Here you will find calculated values of the change in volume per atom and distance to the site's neighbours for 11 germanium-doped crystals. The calculations were done with r2SCAN in VASP.

| crystal | crystal structure | defect | change in volume (%) | mean distance to neighbours (Å) |
|---|---|---|---|---|
| Sc4C3 | I-43d | Ge-doped, cell of 28 atoms | 5.3 | 2.51 |
| SiO2 | P4_2/mnm | Ge-doped, cell of 24 atoms | 2.4 | 1.86 |
| FeSi | CsCl type | Ge-doped, cell of 32 atoms | 0.9 | 2.39 |
| TaSi4C5 | P3m1 | Ge-doped, cell of 40 atoms | 0.7 | 1.97 |
| V6SiAs | Pm-3 | Ge-doped, cell of 32 atoms | 0.2 | 2.64 |
| AlN | zinc blende | Ge-doped, cell of 54 atoms | 0.1 | 1.88 |
| Ir | fcc | Ge-doped, cell of 27 atoms | 0.0 | 2.72 |
| In6As5P | P3m1 | Ge-doped, cell of 48 atoms | -0.2 | 2.51 |
| Ag | hcp | Ge-doped, cell of 36 atoms | -0.3 | 2.90 |
| Ga3InSb4 | P-43m | Ge-doped, cell of 32 atoms | -0.3 | 2.71 |
| NaBi2 | cubic Laves | Ge-doped, cell of 24 atoms | -2.2 | 3.12 |

Ge-doped Sc4C3 has the largest change in volume per atom in this set, 5.3 %, while Ge-doped NaBi2 has the smallest, -2.2 %. There is a tendency, with some exceptions, for the change in volume per atom to be smaller in crystals where the distance to the site's neighbours is larger. Ge-doped Sc4C3 and Ge-doped AlN go against this tendency. The distance to the site's neighbours of Ge-doped Sc4C3 (2.51 Å) is larger than that of Ge-doped AlN (1.88 Å), yet its change in volume per atom (5.3 %) is larger than the change in volume per atom of Ge-doped AlN (0.1 %).